The table below listed the elastic constant C44, volume per atom, elastic constant C33 and bulk modulus of 7 crystals of space group P6_322, all calculated with PET-MAD-S 1.6 in UPET 0.3.1.

| crystal | C44 (GPa) | volume per atom (Å³) | C33 (GPa) | bulk modulus (GPa) |
|---|---|---|---|---|
| Cu5Mo | 32 | 12.311 | 293 | 164 |
| TaCu5 | 41 | 12.684 | 284 | 162 |
| NbCu5 | 35 | 12.723 | 267 | 155 |
| Al5Mo | 90 | 15.051 | 265 | 123 |
| Al5W | 90 | 15.071 | 273 | 127 |
| TaAl5 | 74 | 15.913 | 249 | 107 |
| NbAl5 | 66 | 15.968 | 226 | 108 |

The volume per atom was largest for NbAl5 and smallest for Cu5Mo, with values of 15.968 Å³ and 12.311 Å³. The table showed a tendency for the bulk modulus to be lower in crystals whose volume per atom was larger. For Al5W compared with Al5Mo, the tendency was reversed. The volume per atom was 15.071 Å³ against 15.051 Å³, while the bulk modulus was 127 GPa against 123 GPa, so Al5W had the larger volume per atom and still the higher bulk modulus. Taking only the 3 crystals that contain copper, we obtained a mean volume per atom of 12.573 Å³, compared with 15.501 Å³ for all others.